The values in the table are not measured but calculated: defect formation energy, outward shift of the neighbours, density of states near the Fermi level and maximum shift of a host atom for 8 point defects in crystals that contain phosphorus, obtained with r2SCAN in VASP.

```
crystal,crystal structure,defect,defect formation energy (eV),mean outward shift of neighbours (Å),DOS within 0.4 eV of the Fermi level (states/eV per atom),max. shift of a host atom (Å)
AlIn2SbP2,P-3m1,"Al vacancy, cell of 23 atoms",1.9,0.1,0.36,0.126
CaPd2P2,I4/mmm,"Pd vacancy, cell of 24 atoms",0.8,0.0,0.36,0.073
Al4Ga2PN5,P3m1,"P-on-Al antisite (site 4 of 4), cell of 36 atoms",5.9,0.1,0.05,0.628
Ca2Cu6P5,I4/mmm,"P vacancy (site 1 of 3), cell of 25 atoms",1.7,0.0,0.22,0.160
Nb2PC,P6_3/mmc,"P-on-C antisite, cell of 32 atoms",1.0,0.2,0.35,0.168
HfRuP,P-62m,"P vacancy (next to 6 Hf and 3 Ru), cell of 26 atoms",4.1,-0.1,0.42,0.220
Al4Bi2SbP,P3m1,"Sb vacancy, cell of 31 atoms",3.4,-0.7,0.21,2.751
WP,WC type,"W vacancy, cell of 35 atoms",0.1,0.0,0.37,0.052
```

Crystals with a higher defect formation energy mostly have a larger maximum shift of a host atom as well. Check the Al vacancy in AlIn2SbP2 and the P-on-C antisite in Nb2PC for yourself. The Al vacancy in AlIn2SbP2 has the higher defect formation energy (1.9 eV, against 1.0 eV for the P-on-C antisite in Nb2PC), yet its maximum shift of a host atom (0.126 Å) is smaller than that of the P-on-C antisite in Nb2PC (0.168 Å). The 3 crystals that contain aluminium have a mean maximum shift of a host atom of 1.168 Å. The others have a mean of 0.135 Å. Looking down the maximum shift of a host atom column, the largest value belongs to the Sb vacancy in Al4Bi2SbP (2.751 Å) and the smallest to the W vacancy in WP (0.052 Å).

The defect energies assume that atoms are exchanged with the pure elements, and the defects carry no charge.